## Calculated distance to the site's neighbours and substitution energy of point defects in crystals that contain aluminium

Here are the distance to the site's neighbours and substitution energy I calculated for 11 point defects in crystals that contain aluminium, using PET-OMat-S as implemented in UPET.

| crystal | crystal structure | defect | mean distance to neighbours (Å) | substitution energy (eV) |
|---|---|---|---|---|
| TiAlCo2 | Heusler | Fe-doped, cell of 32 atoms | 2.515 | 0.2 |
| Al5InN6 | Cm | Mg-doped, cell of 36 atoms | 2.085 | 2.2 |
| AlGa5As6 | P3m1 | In-doped, cell of 48 atoms | 2.615 | 0.4 |
| Al5Cd2 | I4/mmm | Ag-doped, cell of 35 atoms | 3.005 | -0.3 |
| Al2Hg3S6 | R3 | Mg-doped, cell of 33 atoms | 2.498 | 0.3 |
| Al3SbAsP | P3m1 | Si-doped, +2.4% biaxial strain in the (0001) plane, cell of 24 atoms | 2.448 | 0.8 |
| Al3Ga3SbAs5 | P3m1 | P-doped, cell of 36 atoms | 2.427 | -0.1 |
| Al2S3 | Cc | N-doped, cell of 30 atoms | 1.791 | 2.3 |
| Al2TeSe | – | Sn-doped, sheet, cell of 36 atoms | 2.778 | 0.6 |
| Al2Ga3As5 | R3m | Si-doped, cell of 30 atoms | 2.417 | 1.3 |
| Nb3Al | Pm-3n | Hf-doped, cell of 32 atoms | 3.063 | 0.1 |

The substitution energy and the distance to the site's neighbours broadly run against each other here, so that a higher substitution energy usually comes with a smaller distance to the site's neighbours. Not every pair fits, though. Sn-doped Al2TeSe has a substitution energy of 0.6 eV and P-doped Al3Ga3SbAs5 one of -0.1 eV, so Sn-doped Al2TeSe is the one with the higher substitution energy, and still its distance to the site's neighbours of 2.778 Å is larger than the 2.427 Å of P-doped Al3Ga3SbAs5. The defects are all neutral, and their energies refer to atoms exchanged with the pure elements.